What follows is a table of 10 point defects in crystals that contain copper together with their distance to the site's neighbours and density of states near the Fermi level. The values are not measured but calculated, using r2SCAN as implemented in GPAW.

| crystal | crystal structure | defect | mean distance to neighbours (Å) | DOS within 0.4 eV of the Fermi level (states/eV per atom) |
|---|---|---|---|---|
| Be2Cu | cubic Laves | 25% Pd | 2.543 | 0.17 |
| ZrCuSiAs | P4/nmm | Sn-doped, cell of 32 atoms | 2.722 | 0.20 |
| ZnCu | CsCl type | 25% Li | 2.526 | 0.26 |
| Al2Cu | CdI2 type | 25% Zn | 2.725 | 0.29 |
| Li6AlCu | P-6m2 | 16.7% Ag | 2.810 | 0.32 |
| Al4CuRu | P4/mmm | 12.5% Zn | 2.766 | 0.33 |
| In4CuAg | I422 | 25% Mg | 2.895 | 0.35 |
| Al3Cu4Ru3 | Pm | 25% Pd | 2.681 | 0.60 |
| Ti2Cu | I4/mmm | 20% Au | 2.827 | 0.65 |
| CuO | zinc blende | 25% N | 1.838 | 0.75 |

Among these crystals the distance to the site's neighbours is largest for In4CuAg with 25% Mg, at 2.895 Å, and smallest for CuO with 25% N, at 1.838 Å. If one sets the distance to the site's neighbours against the density of states near the Fermi level, no consistent pattern emerges for these crystals.